## Results for crystals of three elements: minimum direct gaps

The table lists the minimum direct gaps of 11 crystals of three elements, as calculated with LDA in GPAW 26.7.0. The geometries used here were obtained from an earlier relaxation with PBEsol. No calculation is involved in the mean atomic mass, which is fixed by the formula.

| crystal | minimum direct gap (eV) | mean atomic mass (u) |
|---|---|---|
| ScAgO2 (I4_1/amd) | 2.0 | 46.2 |
| NbPO5 (P4/nmm) | 3.5 | 29.1 |
| LiNbO3 (R-3c) | 2.6 | 29.6 |
| NaSbO3 (R-3) | 2.9 | 38.5 |
| Mg2NF (I4_1/amd) | 2.3 | 20.4 |
| CsGaSe3 (P2_1/c) | 1.6 | 87.9 |
| Zn3CdTe4 (P-4m2) | 0.9 | 102.4 |
| TiNiSi (half-Heusler) | 1.2 | 44.9 |
| HfTi3O8 (P2/m) | 2.0 | 37.5 |
| BaGeO3 (R-3m) | 2.0 | 51.6 |
| InAg3S2 (Ibam) | 0.6 | 83.8 |

- The largest minimum direct gap in the table is found for NbPO5 (3.5 eV), the smallest for InAg3S2 (0.6 eV).
- Where the minimum direct gap is larger, the mean atomic mass is usually lower.
- One exception is given by NaSbO3 and Mg2NF, with values of minimum direct gap of 2.9 eV and 2.3 eV and values of mean atomic mass of 38.5 u and 20.4 u. Here the crystal with the larger minimum direct gap, NaSbO3, has the higher mean atomic mass.
- A second departure is seen between BaGeO3 and TiNiSi. The minimum direct gap is larger for BaGeO3 (2.0 eV) than for TiNiSi (1.2 eV), whereas the mean atomic mass is higher for BaGeO3 (51.6 u) than for TiNiSi (44.9 u).